Calculated maximum gap near the Fermi level and distance to the site's neighbours of point defects in crystals that contain aluminium

Using VASP 6.6.1 at the r2SCAN level, the maximum gap near the Fermi level and distance to the site's neighbours were obtained for 15 point defects in crystals that contain aluminium. They are listed below.

<table>
<tr><th>crystal</th><th>crystal structure</th><th>defect</th><th>max. gap near the Fermi level (eV)</th><th>mean distance to neighbours (Å)</th></tr>
<tr><td>AlGa3Sb4</td><td>Pmm2</td><td>Sn-doped, cell of 32 atoms</td><td>0.6</td><td>2.6267</td></tr>
<tr><td>ScAl2Ga3N6</td><td>Cm</td><td>8.33% C</td><td>1.6</td><td>2.0300</td></tr>
<tr><td>AlAs</td><td>zinc blende</td><td>12.5% Sn</td><td>0.9</td><td>2.6405</td></tr>
<tr><td>Al3CuAs2Se2</td><td>P-4m2</td><td>P-doped, cell of 32 atoms</td><td>1.3</td><td>2.3820</td></tr>
<tr><td>Al4C3</td><td>R-3m</td><td>Cd-doped, cell of 28 atoms</td><td>2.3</td><td>2.3127</td></tr>
<tr><td>AlInAsP</td><td>Pmm2</td><td>Pb-doped, cell of 32 atoms</td><td>0.7</td><td>2.7528</td></tr>
<tr><td>Al2Ga3InP6</td><td>Pmm2</td><td>16.7% S</td><td>1.5</td><td>2.3841</td></tr>
<tr><td>AlInP2</td><td>P-4m2</td><td>Ge-doped, cell of 32 atoms</td><td>1.0</td><td>2.4411</td></tr>
<tr><td>ScAlGaN3</td><td>P3m1</td><td>Hf-doped, cell of 24 atoms</td><td>1.6</td><td>2.1923</td></tr>
<tr><td>AlS</td><td>–</td><td>Ge-doped, sheet, cell of 36 atoms</td><td>2.3</td><td>2.3831</td></tr>
<tr><td>Al3AsP2</td><td>P3m1</td><td>Sn-doped, cell of 54 atoms</td><td>1.0</td><td>2.5908</td></tr>
<tr><td>YAlO3</td><td>Pnma</td><td>4.17% P</td><td>3.3</td><td>2.2123</td></tr>
<tr><td>AlIn5As4P2</td><td>Pmm2</td><td>Sn-doped, cell of 24 atoms</td><td>0.3</td><td>2.6553</td></tr>
<tr><td>AlN</td><td>wurtzite</td><td>4.17% C</td><td>3.6</td><td>1.9606</td></tr>
<tr><td>AlInAs2</td><td>Cm</td><td>Mg-doped, cell of 24 atoms</td><td>1.2</td><td>2.5647</td></tr>
</table>

The extremes of distance to the site's neighbours are Pb-doped AlInAsP with 2.7528 Å and AlN with 4.17% C with 1.9606 Å. The distance to the site's neighbours tends to fall as the maximum gap near the Fermi level rises. Cd-doped Al4C3 and ScAl2Ga3N6 with 8.33% C go against this: Cd-doped Al4C3 has the larger maximum gap near the Fermi level (2.3 eV against 1.6 eV), yet its distance to the site's neighbours is larger (2.3127 Å against 2.0300 Å). The tendency also fails for Ge-doped AlS and Hf-doped ScAlGaN3. Although Ge-doped AlS has the larger maximum gap near the Fermi level of the two (2.3 eV, against 1.6 eV for Hf-doped ScAlGaN3), its distance to the site's neighbours is larger: 2.3831 Å as opposed to 2.1923 Å. Crystals that contain nitrogen (3 of them) have an average distance to the site's neighbours of 2.0610 Å, and the others one of 2.4955 Å.